Every value in the table below is a calculated one: UPET was used with PET-OMat-S to obtain the shear modulus, Debye temperature, volume per atom and Poisson's ratio of 9 crystals of four elements. A word of caution: calculations like these say nothing about whether every crystal here can be made, and some of them are known only on paper.

| crystal | structure | shear modulus (GPa) | elastic Debye temperature (K) | volume per atom (Å³) | Poisson's ratio |
|---|---|---|---|---|---|
| TiCo6Si3Ge3 | P3m1 | 112.47 | 562.06 | 12.36 | 0.25 |
| Ti4TeSe2S5 | Cm | 21.63 | 274.10 | 21.65 | 0.28 |
| Al6CoPtRu4 | P4/mmm | 95.09 | 468.32 | 13.43 | 0.28 |
| Na2WSnO6 | R-3 | 63.59 | 468.22 | 12.20 | 0.30 |
| Nb3Co2NiRu6 | Pmm2 | 107.11 | 441.08 | 14.00 | 0.30 |
| In3AgAs2Te2 | P-4m2 | 18.20 | 189.94 | 32.24 | 0.31 |
| AlCuIrRu | P4mm | 78.59 | 361.27 | 13.46 | 0.32 |
| CoPd3Pt4Si8 | Pm | 60.49 | 339.67 | 14.77 | 0.33 |
| GaAuAsP | Pmm2 | 15.60 | 179.76 | 22.57 | 0.39 |

At one end of the range is GaAuAsP, whose Poisson's ratio is highest in the table at 0.39, and at the other end is TiCo6Si3Ge3, whose Poisson's ratio is lowest, at 0.25. A higher Poisson's ratio and a lower Debye temperature tend to go together in these crystals, even if not every crystal fits the pattern. Na2WSnO6 and Ti4TeSe2S5 are an example that does not fit. Although the Poisson's ratio of Na2WSnO6 is higher (0.30, versus 0.28 for Ti4TeSe2S5), its Debye temperature is higher (468.22 K, versus 274.10 K). Comparing CoPd3Pt4Si8 with In3AgAs2Te2 gives another counterexample. The Poisson's ratio of CoPd3Pt4Si8, at 0.33, is higher than the 0.31 of In3AgAs2Te2, whereas its Debye temperature, at 339.67 K, is higher than the 189.94 K found for In3AgAs2Te2.